# Table of minimum direct gap, electron affinity and ionisation energy for films that contain zinc

We ran HSE06@PBE calculations in GPAW for 14 films that contain zinc, and the table gives their minimum direct gap, electron affinity and ionisation energy. Before these calculations, the structures were relaxed with PBE.

| crystal | crystal structure | film | minimum direct gap (eV) | electron affinity (eV) | ionisation energy (eV) |
|---|---|---|---|---|---|
| MgZnS2(001) | – | 10 Å, Zn at the surface | 2.568 | 5.11 | 6.316 |
| ZnCdHgS3(010) | Cm | 4.1 Å | 2.859 | 3.75 | 6.610 |
| ZnTe(110) | zinc blende | 4.4 Å | 3.127 | 2.81 | 5.934 |
| MgZn2O3(010) | Imm2 | 9.8 Å | 3.412 | 4.24 | 7.628 |
| ZnP2(001) | P2_1/c | 3.7 Å | 1.490 | 4.30 | 5.748 |
| ZnS(11-20) | P6_3mc | 5.8 Å | 3.743 | 3.27 | 7.014 |
| ZnCd2Te3(11-20) | P3m1 | 4.6 Å | 2.722 | 3.18 | 5.901 |
| ZnCdTeSe(11-20) | P3m1 | 4.4 Å | 3.109 | 3.25 | 6.359 |
| ZnBeSe2(11-20) | P3m1 | 3.9 Å | 4.300 | 2.67 | 6.929 |
| ZnCdHgTe3(010) | Imm2 | 11.4 Å | 1.557 | 3.95 | 5.506 |
| Na2ZnGeO4(010) | C2/m | 7.6 Å | 3.046 | 2.75 | 5.731 |
| MgZn3O4(010) | Cm | 6.6 Å | 3.484 | 3.94 | 7.416 |
| Zn2CdTe3(11-20) | P3m1 | 4.5 Å | 2.895 | 3.03 | 5.924 |
| Mg2ZnTe2S(11-20) | P3m1 | 4.3 Å | 3.343 | 3.00 | 6.341 |

Of all entries, ZnBeSe2(11-20) has the largest minimum direct gap (4.300 eV) and ZnP2(001) the smallest minimum direct gap (1.490 eV). In most pairs, the crystal with the higher ionisation energy also has the larger minimum direct gap. An exception appears with MgZnS2(001) (ionisation energy 6.316 eV, minimum direct gap 2.568 eV) and Na2ZnGeO4(010) (ionisation energy 5.731 eV, minimum direct gap 3.046 eV): the crystal with the higher ionisation energy, MgZnS2(001), has the smaller minimum direct gap. ZnP2(001) and Na2ZnGeO4(010) have nearly the same ionisation energy (5.748 eV and 5.731 eV) but clearly different minimum direct gaps: 1.490 eV and 3.046 eV.